## Results for crystals that contain copper: formation energy and density of states near the Fermi level

The following 12 crystals that contain copper are shown with formation energy and density of states near the Fermi level. The calculations used PBE and were run in GPAW. The mean atomic mass is fixed by the formula. It is not an output of the calculations.

| crystal | structure | mean atomic mass (u) | formation energy (eV/atom) | DOS within 0.2 eV of the Fermi level (states/eV per atom) |
|---|---|---|---|---|
| Zr6CuAu2 | C2/m | 112 | −0.34 | 0.58 |
| Cu2GeSe3 | Imm2 | 73 | −0.25 | 0.17 |
| Ti2CoCu | P4/mmm | 55 | −0.22 | 1.17 |
| NiCu6Pt | P4/mmm | 79 | −0.05 | 0.51 |
| CuAuSnBi | Pmm2 | 147 | −0.03 | 0.41 |
| AlCu2Sb | Pmn2_1 | 69 | −0.02 | 0.33 |
| CuBiTe2 | R3m | 132 | 0.00 | 0.30 |
| ZnCuAu | Imma | 109 | 0.02 | 0.33 |
| Cu3Ag3Sn2 | Pmm2 | 94 | 0.05 | 0.29 |
| FeCu3Si4 | R3 | 45 | 0.06 | 0.44 |
| NiCu3Ru2 | P-3m1 | 75 | 0.16 | 1.07 |
| CuPt2O3 | I4/mmm | 84 | 0.20 | 0.58 |

In this table, the mean atomic mass does not clearly track the formation energy. CuPt2O3 has the highest formation energy in the table, 0.20 eV/atom. Zr6CuAu2 has the lowest formation energy, −0.34 eV/atom.